The following table gives band gap, electron affinity and ionisation energy for 7 films with (111) faces. The values were obtained with PBEsol, as implemented in CP2K 2026.2.

| crystal | crystal structure | film | band gap (eV) | electron affinity (eV) | ionisation energy (eV) |
|---|---|---|---|---|---|
| CaCl2(111) | fluorite | 3.8 Å | 4.906 | 2.571 | 7.477 |
| BaCl2(111) | fluorite | 16.7 Å | 5.244 | 1.910 | 7.154 |
| Rb2PdCl6(111) | Fm-3m | 5.7 Å | 1.457 | 5.202 | 6.659 |
| Cu2O(111) | Pn-3m | 9.8 Å | 0.487 | 4.540 | 5.028 |
| Si(111) | diamond | 9.4 Å, H-capped | 1.215 | 3.563 | 4.778 |
| Ge(111) | diamond | 16.4 Å, H-capped | 0.244 | 4.117 | 4.361 |
| Ca2Si(111) | antifluorite | 16.6 Å | 0.626 | 2.140 | 2.766 |

The largest band gap belongs to BaCl2(111) (5.244 eV). The smallest belongs to Ge(111) (0.244 eV). Crystals with a higher ionisation energy mostly have a larger band gap as well. CaCl2(111) and BaCl2(111) run against this tendency. The ionisation energy is 7.477 eV for CaCl2(111) and 7.154 eV for BaCl2(111), but the band gap of CaCl2(111), 4.906 eV, is smaller than that of BaCl2(111), 5.244 eV. The 3 crystals that contain chlorine have a mean band gap of 3.869 eV. For the others, the mean is 0.643 eV.